## Table of films that contain germanium with ionisation energy and minimum direct gap

I computed ionisation energy and minimum direct gap for 7 films that contain germanium with PBEsol, using GPAW with local orbitals. The results are in the table. The structures were relaxed beforehand with r2SCAN.

| crystal | crystal structure | film | ionisation energy (eV) | minimum direct gap (eV) |
|---|---|---|---|---|
| SiGe(10-10) | wurtzite | 16.9 Å, H-capped | 4.128 | 0.659 |
| GeSn(10-10) | wurtzite | 7.5 Å, H-capped | 4.362 | 0.849 |
| GeSn2Te2Se(11-20) | P3m1 | 6.4 Å | 4.734 | 0.934 |
| CdGeP2(110) | I-42d | 8.1 Å | 5.353 | 1.016 |
| MgGeP2(110) | I-42d | 8.2 Å | 5.375 | 1.046 |
| Ge6TeSe5(010) | Cm | 11.9 Å | 4.918 | 1.068 |
| SiGeSn2(11-20) | P3m1 | 4.2 Å, H-capped | 5.196 | 2.653 |

Of all entries, SiGeSn2(11-20) has the largest minimum direct gap (2.653 eV) and SiGe(10-10) the smallest (0.659 eV). Crystals with a higher ionisation energy mostly have a larger minimum direct gap too. Compare CdGeP2(110) and Ge6TeSe5(010). The ionisation energy of CdGeP2(110) is higher (5.353 eV against 4.918 eV), but its minimum direct gap, 1.016 eV, is smaller than that of Ge6TeSe5(010), 1.068 eV.